Below are 12 crystals that contain germanium, each with its longitudinal speed of sound and mean nearest-neighbour distance as calculated with r2SCAN in the unnamed code.

```
crystal,structure,longitudinal speed of sound (km/s),mean nearest-neighbour distance (Å)
GeSnO4,P2_1/c,7.69,1.911
Si7Ge,Pmm2,8.20,2.360
Si3Ge,Fmm2,7.08,2.364
GePb4C3,P-43m,3.67,2.394
SiGe,P2_1,6.06,2.413
FeCo2Ge,Heusler,6.28,2.469
Ge11Pb,P3m1,4.61,2.486
PdRuGe,half-Heusler,5.15,2.490
Ge7Sn,P-43m,4.91,2.496
NiGe,CsCl type,4.39,2.542
BaCuGe3,Fmm2,4.29,2.709
Sc4Au4Ge3Sn,P-43m,4.41,2.710
```

Crystals with a higher longitudinal speed of sound mostly have a smaller mean nearest-neighbour distance. Ge7Sn departs from this tendency: its longitudinal speed of sound is higher than that of GePb4C3 (4.91 km/s against 3.67 km/s), yet its mean nearest-neighbour distance is larger (2.496 Å against 2.394 Å). For the 3 crystals that contain silicon, the mean longitudinal speed of sound comes to 7.11 km/s. The remaining crystals average 5.04 km/s. Of all entries, Si7Ge reaches the highest longitudinal speed of sound (8.20 km/s), while GePb4C3 shows the lowest (3.67 km/s).